The calculations used PBE as implemented in VASP 6.6.1. They were carried out for 8 crystals that contain tungsten. The table gives the resulting formation energy and net spin moment per atom. Mean atomic masses come from the formulas alone. No calculation was needed for them.

```
crystal                formation energy (eV/atom)  net moment per atom (μB)  mean atomic mass (u)
CoRu4W2Mo8 (P4_2/mnm)                       0.021                      0.00                   107
V2W3C (P4_132)                              0.015                      0.00                   111
Ni16W6Si7 (Fm-3m)                          -0.378                      0.00                    77
NiW2BP2 (C2/m)                             -0.232                      0.00                    83
V6FeW6 (R-3m)                               0.013                      0.00                   113
Ta2CoW (Heusler)                           -0.074                      0.26                   151
V3WO8 (Cmmm)                               -2.298                      0.41                    39
Cr3WO8 (Pm)                                -1.930                      0.62                    39
```

Crystals with a higher mean atomic mass mostly have a higher formation energy as well. Compare Ta2CoW with CoRu4W2Mo8. Ta2CoW has the higher mean atomic mass of the two, 151 u against 107 u. Its formation energy is still lower, -0.074 eV/atom against 0.021 eV/atom. This pair is an exception. No crystal in the table exceeds the formation energy of CoRu4W2Mo8, which is 0.021 eV/atom. None falls below that of V3WO8, which is -2.298 eV/atom.